### Crystals of space group I-4m2 that contain selenium: lattice parameter a, formation energy and density

Calculated values of lattice parameter a, formation energy and density for 10 crystals of space group I-4m2 that contain selenium follow. Method: PET-MAD-S 1.6+D3(BJ), program: UPET. The column of mean atomic mass was taken from the formulas, not computed.

```
crystal,a (Å),mean atomic mass (u),formation energy (eV/atom),density (g/cm³)
Hg7Se2S5,4.23,123.03,-0.26,7.7
Cd3Te2Se,4.50,111.90,-0.60,5.7
ZnCd4Te4Se,4.46,110.44,-0.58,5.7
Cd3Hg2SeS4,4.19,94.56,-0.61,6.1
Y2TeSe2,4.36,92.67,-1.79,4.6
Zn3Te2Se,4.19,88.39,-0.65,5.6
Cd7Se2S5,4.19,78.94,-0.82,5.1
MgScSe2I,4.25,70.82,-1.46,4.1
Mg3Te2Se,4.41,67.85,-1.18,3.7
Zn7Se2S5,3.85,55.42,-0.99,4.6
```

The formation energy ranges from -1.79 eV/atom for Y2TeSe2 to -0.26 eV/atom for Hg7Se2S5. Crystals with a higher formation energy mostly have a higher density as well. The trend breaks for Mg3Te2Se and Y2TeSe2. Although the formation energy of Mg3Te2Se is higher, at -1.18 eV/atom against -1.79 eV/atom, its density of 3.7 g/cm³ is lower than the 4.6 g/cm³ of Y2TeSe2. Averaged over the 4 crystals that contain cadmium, the formation energy is -0.65 eV/atom. The remaining entries average -1.05 eV/atom.